Mean nearest-neighbour distance and density of states near the Fermi level for a set of crystals that contain selenium

This table holds the mean nearest-neighbour distance and density of states near the Fermi level that I calculated for 15 crystals that contain selenium. The calculations were done with optB88-vdW in SIESTA 5.4.2.

| crystal | structure | mean nearest-neighbour distance (Å) | DOS within 0.2 eV of the Fermi level (states/eV per atom) |
|---|---|---|---|
| CoCuSe2 | P-4m2 | 2.44 | 1.089 |
| Ti2SeSO | P-6m2 | 2.33 | 0.709 |
| Ni2Bi2Se3S3 | R3 | 2.47 | 0.684 |
| ZnCoSe2 | P-4m2 | 2.51 | 0.667 |
| NbCrSe2S2 | P3m1 | 2.46 | 0.599 |
| WSnSe2S2 | P2/m | 2.53 | 0.391 |
| WSnSe4 | P2/m | 2.61 | 0.343 |
| Sn3Te2Se4 | P3m1 | 2.86 | 0.335 |
| TiSe2 | R-3m | 2.59 | 0.282 |
| Cd3Se2S | I4/mmm | 2.77 | 0.244 |
| Zn4Se3S | Pm-3m | 2.67 | 0.213 |
| GaInTeSe2 | Cm | 2.70 | 0.206 |
| Zr3Te2Se4 | P3m1 | 2.76 | 0.164 |
| VMoSe4 | P-6m2 | 2.55 | 0.159 |
| Hf3Te2Se4 | P3m1 | 2.74 | 0.130 |

Of all the crystals, Sn3Te2Se4 has the largest mean nearest-neighbour distance, at 2.86 Å, and Ti2SeSO has the smallest, at 2.33 Å. Crystals with a larger mean nearest-neighbour distance mostly have a lower density of states near the Fermi level. An exception is Sn3Te2Se4: its mean nearest-neighbour distance (2.86 Å) is larger than that of VMoSe4 (2.55 Å), yet its density of states near the Fermi level (0.335 states/eV per atom) is higher than that of VMoSe4 (0.159 states/eV per atom). With mean nearest-neighbour distances of 2.44 Å and 2.46 Å, CoCuSe2 and NbCrSe2S2 are nearly alike in this respect, but not in density of states near the Fermi level, which is 1.089 states/eV per atom and 0.599 states/eV per atom.